**Crystals of space group Cmm2 and their lattice parameter a, formation energy and density**

For 11 crystals of space group Cmm2, the lattice parameter a, formation energy and density were calculated with LDA using the unnamed code and are given below. The mean atomic mass listed in the table is obtained from the formula alone.

```
crystal	a (Å)	formation energy (eV/atom)	density (g/cm³)	mean atomic mass (u)
ZrSiGe2O8	6.20	-2.6030	5.7	32.7
SiGe2SnO8	6.18	-2.2229	6.2	35.0
HfSiGe2O8	6.20	-2.6307	7.0	40.0
WSiGe2O8	6.12	-2.2267	7.1	40.4
FeCu3Se2S2	7.28	-0.2837	5.3	58.6
Ga2In2SbP3	8.10	-0.1903	5.0	73.0
MgSn5Se6	7.32	-0.4012	5.9	91.0
ZnSn5Se6	7.26	-0.3038	6.3	94.4
Ga2In2Sb3P	8.56	-0.1012	5.6	95.7
CdSn5Se6	7.36	-0.2997	6.4	98.3
ZnCd3Te2Se2	8.61	-0.4486	6.0	102.0
```

Crystals with a higher mean atomic mass tend to have a larger lattice parameter a as well. An exception is formed by WSiGe2O8 and ZrSiGe2O8: WSiGe2O8 has the higher mean atomic mass (40.4 u against 32.7 u), yet its lattice parameter a is smaller (6.12 Å against 6.20 Å). Likewise, ZnSn5Se6 is found to have a higher mean atomic mass than Ga2In2SbP3, 94.4 u as opposed to 73.0 u, while its lattice parameter a is nevertheless smaller, with 7.26 Å for ZnSn5Se6 and 8.10 Å for Ga2In2SbP3.

The volumes given by LDA tend to fall slightly short of measured values. As a result, densities come out slightly too high. Calculations of this kind do not show whether all of these crystals can be made, and some of them exist only on paper.